The table below gives the surface energy, mean nearest-neighbour distance and band gap of 6 films that contain indium, as calculated with PBE+D3 in CP2K 2026.2.

<table>
<tr><th>crystal</th><th>crystal structure</th><th>film</th><th>surface energy (J/m²)</th><th>mean nearest-neighbour distance (Å)</th><th>band gap (eV)</th></tr>
<tr><td>GaIn2Sb2As(010)</td><td>Imm2</td><td>6.7 Å</td><td>0.583</td><td>2.697</td><td>0.00</td></tr>
<tr><td>GaIn2Sb3(010)</td><td>Imm2</td><td>13.5 Å</td><td>0.529</td><td>2.761</td><td>0.26</td></tr>
<tr><td>In3Sb2As(010)</td><td>Imm2</td><td>13.8 Å</td><td>0.501</td><td>2.737</td><td>0.27</td></tr>
<tr><td>InSb(11-20)</td><td>wurtzite</td><td>7.0 Å</td><td>0.463</td><td>2.856</td><td>0.76</td></tr>
<tr><td>InP(10-10)</td><td>wurtzite</td><td>10.8 Å</td><td>0.670</td><td>2.534</td><td>0.99</td></tr>
<tr><td>GaInSbP(11-20)</td><td>R3m</td><td>8.5 Å</td><td>0.634</td><td>2.491</td><td>0.99</td></tr>
</table>

The values of mean nearest-neighbour distance lie between 2.491 Å, found for GaInSbP(11-20), and 2.856 Å, found for InSb(11-20). In general, a larger mean nearest-neighbour distance is accompanied by a lower surface energy, though the relation is not strict. An exception is found in GaIn2Sb3(010) and In3Sb2As(010). The mean nearest-neighbour distance of GaIn2Sb3(010) is larger (2.761 Å against 2.737 Å), but its surface energy, at 0.529 J/m², is higher than that of In3Sb2As(010), at 0.501 J/m².